The volume per atom, formation energy and density of 7 crystals that contain silicon were calculated with PBEsol in Quantum ESPRESSO, and the results are collected in the following table.

| crystal | volume per atom (Å³) | formation energy (eV/atom) | density (g/cm³) |
|---|---|---|---|
| Si9Sn5 (R3m) | 24.847 | 0.15 | 4.040 |
| VSiGe (P4mm) | 13.386 | -0.36 | 6.271 |
| TiNiSi4 (P2/c) | 13.084 | -0.38 | 4.630 |
| V6SiGe (P-6m2) | 13.034 | -0.28 | 6.471 |
| La4FeCo3Si4 (I-42m) | 19.054 | -0.70 | 6.540 |
| PdIrSi2 (Pmn2_1) | 14.293 | -0.71 | 10.305 |
| AlIr2Si2 (P-3m1) | 14.645 | -0.64 | 10.604 |

Broadly speaking, the crystals with a higher formation energy are those with a lower density, though the link is a tendency rather than a rule. One exception is V6SiGe compared with TiNiSi4. Its formation energy of -0.28 eV/atom exceeds the -0.38 eV/atom of TiNiSi4, while its density of 6.471 g/cm³ is higher than the 4.630 g/cm³ of TiNiSi4.